The following table collects the mean nearest-neighbour distance and density for 9 crystals of space group Pmm2. Every entry comes from a calculation with r2SCAN in VASP 6.6.1.

```json
[
  {"crystal": "YAlIn2N4", "mean nearest-neighbour distance (Å)": 2.225, "density (g/cm³)": 6.8},
  {"crystal": "In4SbN3", "mean nearest-neighbour distance (Å)": 2.267, "density (g/cm³)": 6.8},
  {"crystal": "AlGaSbN", "mean nearest-neighbour distance (Å)": 2.135, "density (g/cm³)": 5.2},
  {"crystal": "BaCaAsI", "mean nearest-neighbour distance (Å)": 2.988, "density (g/cm³)": 3.3},
  {"crystal": "ZnCdHg2Te4", "mean nearest-neighbour distance (Å)": 2.746, "density (g/cm³)": 6.7},
  {"crystal": "Hg8Te7Se", "mean nearest-neighbour distance (Å)": 2.807, "density (g/cm³)": 7.7},
  {"crystal": "ZnHgTeSe", "mean nearest-neighbour distance (Å)": 2.587, "density (g/cm³)": 6.8},
  {"crystal": "Ti2NbWSi4", "mean nearest-neighbour distance (Å)": 2.596, "density (g/cm³)": 6.7},
  {"crystal": "CoPdAsP", "mean nearest-neighbour distance (Å)": 2.350, "density (g/cm³)": 7.8}
]
```

Reading down the density column, CoPdAsP has the highest value at 7.8 g/cm³, and BaCaAsI has the lowest at 3.3 g/cm³. Comparing density with mean nearest-neighbour distance, we find no clear relation between the two in this table. Compare YAlIn2N4 and ZnCdHg2Te4. Their density is nearly the same (6.8 g/cm³ and 6.7 g/cm³), but their mean nearest-neighbour distance differs clearly: 2.225 Å against 2.746 Å.